Below are optB88-vdW values of distance to the site's neighbours and change in volume per atom for 7 point defects in crystals that contain copper, all calculated with CP2K.

| crystal | crystal structure | defect | mean distance to neighbours (Å) | change in volume (%) |
|---|---|---|---|---|
| SrCuP | P6_3/mmc | 25% Ni | 2.36 | −1.258 |
| InCuSe2 | I-42d | 12.5% Si | 2.46 | −1.204 |
| LiGa2CuSe4 | I-4 | Si-doped, cell of 32 atoms | 2.48 | 0.547 |
| Nb2Al3Cu | P6_3/mmc | 25% Pd | 2.53 | 0.813 |
| In3CuP2Te2 | P-4m2 | S-doped, cell of 32 atoms | 2.70 | 1.001 |
| CuAgHgSnTe4 | I-4 | Mg-doped, cell of 40 atoms | 2.83 | 1.665 |
| Nb2AlCu | Pmmm | 25% Zn, +1% biaxial strain in the (001) plane | 2.84 | 0.644 |

The distance to the site's neighbours is usually larger where the change in volume per atom is larger. S-doped In3CuP2Te2 runs against this trend: its change in volume per atom is larger than that of Nb2AlCu with 25% Zn (1.001 % against 0.644 %), yet its distance to the site's neighbours is smaller (2.70 Å against 2.84 Å). The largest distance to the site's neighbours in the table belongs to Nb2AlCu with 25% Zn (2.84 Å), the smallest distance to the site's neighbours to SrCuP with 25% Ni (2.36 Å).